A table of volume per atom and density for crystals of four elements

Below are 9 crystals of four elements. For each one the table gives the volume per atom and density, as calculated with SevenNet-l3i5+D3(BJ) in SevenNet.

| crystal | structure | volume per atom (Å³) | density (g/cm³) |
|---|---|---|---|
| Cu2HgSnS4 | I-42m | 21.09 | 5.66 |
| Hf2SiGeO8 | Pm | 10.59 | 7.65 |
| CaZr2PbO6 | I-42m | 13.81 | 6.32 |
| LaSc2AlO6 | R3 | 11.56 | 5.05 |
| Ba2ZrPbO6 | I4/m | 15.57 | 7.14 |
| KLaSn2O6 | P4/mmm | 13.58 | 6.25 |
| BaSrCl2F2 | Imma | 21.75 | 4.25 |
| K2SI3Br3 | R3m | 33.74 | 4.00 |
| MgZn4CdTe6 | Cm | 30.21 | 5.33 |

A larger volume per atom mostly comes with a lower density in this table, though not in every case. Counterexample: Ba2ZrPbO6, volume per atom 15.57 Å³, density 7.14 g/cm³, against LaSc2AlO6, volume per atom 11.56 Å³, density 5.05 g/cm³. The volume per atom is larger for Ba2ZrPbO6, the density higher. Comparing Ba2ZrPbO6 and LaSc2AlO6, Ba2ZrPbO6 needs more volume per atom but still ends up denser. The heavier atoms of Ba2ZrPbO6 (66.91 u on average, versus 35.18 u) are what does it, since density is mean atomic mass divided by volume per atom. For volume per atom, the extremes are K2SI3Br3 (33.74 Å³), with the largest value, and Hf2SiGeO8 (10.59 Å³), with the smallest value.